## Calculated minimum direct gap and volume per atom of crystals that contain hafnium

The table below summarises the minimum direct gap and volume per atom of 10 crystals that contain hafnium. All values were obtained from r2SCAN calculations performed in the unnamed plane-wave code.

| crystal | structure | minimum direct gap (eV) | volume per atom (Å³) |
|---|---|---|---|
| Hf2GeN4 | P-3m1 | 0.9 | 13.70 |
| HfZnCu2Se4 | I-42m | 1.2 | 22.93 |
| Zr2HfTiO8 | P2/m | 2.8 | 12.16 |
| Sr2HfTiO6 | Fm-3m | 3.0 | 12.90 |
| HfTiO4 | Pmc2_1 | 3.5 | 18.41 |
| Zr4HfO10 | R-3m | 4.2 | 10.95 |
| BaHf2PbO6 | I4mm | 4.3 | 14.47 |
| SrCaHf2O6 | Cmmm | 4.3 | 13.35 |
| BaSrHfSnO6 | F-43m | 4.9 | 14.00 |
| ThHf2O6 | C2/m | 5.7 | 14.54 |

Across the table, the minimum direct gap spans from 0.9 eV in Hf2GeN4 up to 5.7 eV in ThHf2O6. The data provide no clear evidence of a correlation between the volume per atom and the minimum direct gap.